Point defects in crystals that contain caesium: maximum shift of a host atom, gap between filled and empty levels, defect formation energy and outward shift of the neighbours

Calculations with PBE, carried out in VASP 6.6.1, yielded the maximum shift of a host atom, gap between filled and empty levels, defect formation energy and outward shift of the neighbours of the 8 point defects in crystals that contain caesium shown in the table.

\begin{tabular}{lrrrrrr}
\hline
crystal & crystal structure & defect & max. shift of a host atom (Å) & gap between filled and empty levels (eV) & defect formation energy (eV) & mean outward shift of neighbours (Å) \\
\hline
CsAlO2 & Fd-3m & Al vacancy, cell of 31 atoms & 0.815 & 0.045 & 12.391 & 0.25 \\
Cs3ScV2O8 & P-3m1 & Cs vacancy (12-fold site), cell of 27 atoms & 0.371 & 0.000 & 4.102 & 0.12 \\
Cs2SnI6 & Fm-3m & Cs vacancy, cell of 35 atoms & 0.066 & 0.000 & 4.097 & 0.06 \\
CsLiBr2 & P4/nmm & Li vacancy, cell of 31 atoms & 0.268 & 0.000 & 3.768 & 0.18 \\
CsGaS2 & C2/c & Cs vacancy, cell of 31 atoms & 0.400 & 0.000 & 3.645 & 0.10 \\
CsLiSO4 & P6\_3 & O vacancy (5-fold site), cell of 27 atoms & 0.291 & 3.810 & 3.071 & -0.15 \\
CsRbH2 & R-3m & Rb-on-Cs antisite, cell of 28 atoms & 0.093 & 2.576 & 0.005 & -0.09 \\
CsRbGeF6 & F-43m & Cs-on-Rb antisite, cell of 36 atoms & 0.049 & 5.995 & -0.092 & 0.05 \\
\hline
\end{tabular}

In most cases, the defect formation energy is lower where the gap between filled and empty levels is larger. An exception is formed by the Al vacancy in CsAlO2 and the Li vacancy in CsLiBr2: the Al vacancy in CsAlO2 has the larger gap between filled and empty levels (0.045 eV against 0.000 eV), yet its defect formation energy is higher (12.391 eV against 3.768 eV).

The defects are neutral, and their energies refer to atoms exchanged with the pure elements.